**Computed mean nearest-neighbour distance, maximum zone-centre phonon frequency without LO shift and minimum optical phonon frequency for a set of crystals of space group P3m1**

We calculate the mean nearest-neighbour distance, maximum zone-centre phonon frequency without LO shift and minimum optical phonon frequency of 9 crystals of space group P3m1 with PBE, using CP2K 2026.2, and collect the results in the table below.

| crystal | mean nearest-neighbour distance (Å) | max. phonon at Γ, no LO shift (cm⁻¹) | min. optical phonon at Γ (cm⁻¹) |
|---|---|---|---|
| Ge2PbC3 | 2.036 | 713.80 | 83 |
| ScAlN2 | 1.952 | 654.25 | 205 |
| TaGeSnC | 2.232 | 648.03 | 60 |
| Ga2CO | 1.995 | 639.54 | 112 |
| SiGe5 | 2.464 | 371.53 | 56 |
| SiGe2Sn | 2.517 | 364.62 | 41 |
| SiGeSn2 | 2.607 | 322.71 | 40 |
| GaIn2As3 | 2.589 | 260.42 | 37 |
| CdPbTe2 | 2.950 | 133.07 | 14 |

As the mean nearest-neighbour distance rises, the minimum optical phonon frequency tends to fall. SiGeSn2 and GaIn2As3 go against the tendency. The mean nearest-neighbour distance of SiGeSn2 is larger (2.607 Å, compared with 2.589 Å), and still its minimum optical phonon frequency is higher: 40 cm⁻¹ compared with 37 cm⁻¹. Of all entries, CdPbTe2 shows the largest mean nearest-neighbour distance (2.950 Å) and ScAlN2 the smallest (1.952 Å).